The table lists the calculated ionisation energy, electron affinity and band gap of 8 single layers, obtained at the optB88-vdW level with Quantum ESPRESSO. All crystal structures had been relaxed beforehand using PBEsol.

| crystal | ionisation energy (eV) | electron affinity (eV) | band gap (eV) |
|---|---|---|---|
| PtS2 | 6.590 | 4.8 | 1.81 |
| Sb2Te3 | 5.226 | 4.5 | 0.77 |
| SnSeO4 | 8.154 | 4.7 | 3.43 |
| PtSe2 | 5.945 | 4.6 | 1.39 |
| Bi2Se3 | 6.179 | 5.2 | 0.93 |
| SnSO4 | 8.300 | 3.9 | 4.43 |
| Bi2Te3 | 5.602 | 4.6 | 1.04 |
| Bi2S3 | 6.636 | 5.5 | 1.14 |

The electron affinity ranged from 3.9 eV for SnSO4 to 5.5 eV for Bi2S3. No clear link between the electron affinity and the band gap emerged from these values. The mean electron affinity was 5.1 eV for the 3 crystals that contain bismuth and 4.5 eV for the remainder.